The following table holds 20 point defects in crystals that contain oxygen together with their maximum atomic spin moment and maximum gap near the Fermi level, all calculated by me with r2SCAN+rVV10 in the unnamed code.

```
crystal,crystal structure,defect,max. spin moment of an atom (μB),max. gap near the Fermi level (eV)
SiO2,Ibam,"Ga-doped, cell of 54 atoms",0.15,5.9
K2Al2Sb2O7,P-3m1,"Pb-doped, cell of 26 atoms",0.16,3.0
La2MgGeO6,R-3,"Sb-doped, cell of 70 atoms",0.22,3.9
TiO2,I4_1/amd,12.5% H,0.24,2.6
Al4CO4,Cmc2_1,6.25% Pb,0.33,1.8
CaCO3,R-3c,"N-doped, cell of 40 atoms",0.37,3.4
SrTiO3,cubic perovskite,"Ir-doped, cell of 40 atoms",0.52,1.2
Ta2O5,C2/c,"Ge-doped, cell of 28 atoms",0.70,2.9
ZrHfGe2O8,I-4,"Ge vacancy (site 1 of 2), cell of 23 atoms",0.76,3.1
MgH2O2,P-3m1,"H vacancy, cell of 44 atoms",0.78,3.9
MoO3,Pnma,12.5% Mn,0.79,0.7
CdSiSnO5,C2/c,"Cd vacancy, cell of 47 atoms",0.81,2.4
LiNbO3,R3c,12.5% K,0.83,2.0
BaZrO3,I4/mcm,"V-doped, cell of 40 atoms",0.84,1.4
Ba3Nb2ZnO9,P-3m1,"Nb vacancy, cell of 29 atoms",0.87,1.6
Ba3NaRu2O9,P6_3/mmc,"La-doped, cell of 30 atoms",1.01,0.6
TiNiO3,R-3,"Nb-doped, cell of 40 atoms",1.64,2.0
Mg2VO3,Immm,"O vacancy (site 2 of 2), cell of 47 atoms",2.27,2.2
CrIn2TeO8,Cmmm,"Br-doped, cell of 24 atoms",2.33,0.7
BiFeO3,R3c,"Na-doped, cell of 40 atoms",3.88,0.6
```

The maximum atomic spin moment ranges from 0.15 μB for Ga-doped SiO2 up to 3.88 μB for Na-doped BiFeO3. The maximum atomic spin moment and the maximum gap near the Fermi level tend to move in opposite directions: where the maximum atomic spin moment is larger, the maximum gap near the Fermi level is mostly smaller. The tendency does not hold for the O vacancy in Mg2VO3 and MoO3 with 12.5% Mn: although the maximum atomic spin moment of the O vacancy in Mg2VO3 (2.27 μB) is larger than that of MoO3 with 12.5% Mn (0.79 μB), the maximum gap near the Fermi level of the O vacancy in Mg2VO3 (2.2 eV) is larger than that of MoO3 with 12.5% Mn (0.7 eV). Comparing the H vacancy in MgH2O2 with TiO2 with 12.5% H gives another exception: although the H vacancy in MgH2O2 has the larger maximum atomic spin moment, 0.78 μB against 0.24 μB, its maximum gap near the Fermi level (3.9 eV) is larger than that of TiO2 with 12.5% H (2.6 eV). Nearly the same maximum atomic spin moment does not mean the same maximum gap near the Fermi level here: the H vacancy in MgH2O2 has 0.78 μB and 3.9 eV, MoO3 with 12.5% Mn has 0.79 μB and 0.7 eV.